For 7 crystals that contain tin, the minimum direct gaps were computed at the LDA level in FLEUR and are listed here. We did not relax the structures again. They had been relaxed earlier with HSE06. We did not compute the mean atomic mass. It was obtained from the chemical formula.

| crystal | structure | minimum direct gap (eV) | mean atomic mass (u) |
|---|---|---|---|
| SnO2 | fluorite | 1.698 | 50.2 |
| SnO2 | Fd-3m | 1.910 | 50.2 |
| SrSnO3 | Imma | 1.879 | 50.9 |
| HfZn2SnO6 | R3 | 2.595 | 52.4 |
| Cd2SnO4 | Pbam | 0.505 | 58.2 |
| SnS2 | Fd-3m | 1.147 | 60.9 |
| Ba3SnO4 | Amm2 | 2.340 | 74.3 |

Sorting the crystals by minimum direct gap did not bring the mean atomic mass into any clear order.